**Table of band gaps, crystals of space group R3 that contain oxygen**

For 10 crystals of space group R3 that contain oxygen, band gaps were calculated with LDA+U, using GPAW 26.7.0. The results are tabulated below. Before this step, each structure was relaxed with PBE. The mean atomic mass column comes from the chemical formula, not from the calculations.

| crystal | mean atomic mass (u) | band gap (eV) |
|---|---|---|
| InFeBi2O6 | 68.46 | 2.027 |
| FeRuBi2O6 | 67.09 | 0.000 |
| AlFeBi2O6 | 59.68 | 1.896 |
| InCuSn2O6 | 51.18 | 0.000 |
| FeRuSb2O6 | 49.64 | 0.000 |
| GaCuSn2O6 | 46.67 | 0.000 |
| ScCuSn2O6 | 44.19 | 0.518 |
| AlCuSn2O6 | 42.39 | 0.000 |
| ZrMn2SnO6 | 41.58 | 1.863 |
| Ti2FeRuO6 | 34.86 | 0.538 |

AlFeBi2O6 and ZrMn2SnO6 have nearly the same band gap (1.896 eV, 1.863 eV) but clearly different mean atomic mass (59.68 u, 41.58 u). Within these crystals, band gap says little about mean atomic mass. Whether all of these crystals can be made is not settled by calculations of this kind. Some are known only on paper.